Results for crystals that contain cobalt: longitudinal speed of sound, density, shear modulus and transverse speed of sound

The table lists longitudinal speed of sound, density, shear modulus and transverse speed of sound for 6 crystals that contain cobalt, calculated with LDA in SIESTA.

| crystal | structure | longitudinal speed of sound (km/s) | density (g/cm³) | shear modulus (GPa) | transverse speed of sound (km/s) |
|---|---|---|---|---|---|
| Al2Co | P4/mmm | 7.596 | 4.412 | 85.26 | 4.396 |
| CoSi2 | I4/mmm | 7.502 | 5.551 | 84.90 | 3.911 |
| Al2CoCu | Heusler | 6.511 | 6.265 | 73.05 | 3.415 |
| CoSn | P6/mmm | 5.406 | 9.146 | 83.75 | 3.026 |
| CoGe2 | fluorite | 5.101 | 7.911 | 42.27 | 2.312 |
| CdCoO2 | P-4m2 | 4.729 | 6.556 | 11.74 | 1.338 |

The highest density in the table belongs to CoSn (9.146 g/cm³), the lowest to Al2Co (4.412 g/cm³). On the whole, transverse speed of sound and density move in opposite directions here: where the transverse speed of sound is higher, the density is mostly lower. A departure from this pattern is seen for CoSn and CdCoO2. Their transverse speeds of sound are 3.026 km/s and 1.338 km/s, so CoSn has the higher transverse speed of sound, but the densities are 9.146 g/cm³ and 6.556 g/cm³, so the density of CoSn is higher.